**Volume per atom, formation energy and density of crystals that contain nickel, calculated values**

I calculated the volume per atom, formation energy and density of 14 crystals that contain nickel with LDA in CP2K. The results are in the table. The mean atomic mass in the table is not a calculated result. It follows from the formula.

<table>
<tr><th>crystal</th><th>structure</th><th>mean atomic mass (u)</th><th>volume per atom (Å³)</th><th>formation energy (eV/atom)</th><th>density (g/cm³)</th></tr>
<tr><td>Ni3Si5As</td><td>P3m1</td><td>43.49</td><td>13.30</td><td>−0.31</td><td>5.4</td></tr>
<tr><td>Ni3Si5Bi</td><td>P3m1</td><td>58.39</td><td>14.70</td><td>−0.24</td><td>6.6</td></tr>
<tr><td>LaNi5</td><td>P6/mmm</td><td>72.06</td><td>13.29</td><td>−0.25</td><td>9.0</td></tr>
<tr><td>CoNi3Si2</td><td>P2_1/m</td><td>48.53</td><td>10.24</td><td>−0.57</td><td>7.9</td></tr>
<tr><td>ZrNi3</td><td>Cu3Au type</td><td>66.83</td><td>12.21</td><td>−0.47</td><td>9.1</td></tr>
<tr><td>Ni3Sn2Sb2</td><td>C2/m</td><td>93.86</td><td>17.36</td><td>−0.14</td><td>9.0</td></tr>
<tr><td>CoNiAsP</td><td>Pmm2</td><td>55.88</td><td>12.41</td><td>−0.40</td><td>7.5</td></tr>
<tr><td>NiAg2Sn</td><td>Pm</td><td>98.29</td><td>15.92</td><td>0.07</td><td>10.3</td></tr>
<tr><td>In5Ni2Ag2Bi</td><td>P3m1</td><td>111.62</td><td>20.15</td><td>0.00</td><td>9.2</td></tr>
<tr><td>TlNi2S2</td><td>I4/mmm</td><td>77.18</td><td>16.75</td><td>−0.44</td><td>7.7</td></tr>
<tr><td>Ni3Sn2Bi2</td><td>C2/m</td><td>118.78</td><td>18.48</td><td>−0.01</td><td>10.7</td></tr>
<tr><td>Ni3Cu3Sb2</td><td>Pmm2</td><td>76.28</td><td>12.94</td><td>0.00</td><td>9.8</td></tr>
<tr><td>NiCu2Ag3Bi2</td><td>R3m</td><td>115.92</td><td>17.05</td><td>0.26</td><td>11.3</td></tr>
<tr><td>Cd3Ni4Si3</td><td>Pm</td><td>65.63</td><td>14.14</td><td>−0.24</td><td>7.7</td></tr>
</table>

Of the crystals in the table, In5Ni2Ag2Bi has the largest volume per atom, 20.15 Å³, and CoNi3Si2 the smallest volume per atom, 10.24 Å³. Crystals with a higher mean atomic mass mostly have a larger volume per atom as well, though not without exceptions. An exception is ZrNi3: its mean atomic mass is higher than that of Ni3Si5As (66.83 u against 43.49 u), yet its volume per atom is smaller (12.21 Å³ against 13.30 Å³). Ni3Cu3Sb2 is another exception. Its mean atomic mass is higher than that of Ni3Si5Bi (76.28 u against 58.39 u), yet its volume per atom is smaller (12.94 Å³ against 14.70 Å³). The 4 crystals that contain bismuth have a mean volume per atom of 17.59 Å³. For the others the mean is 13.86 Å³.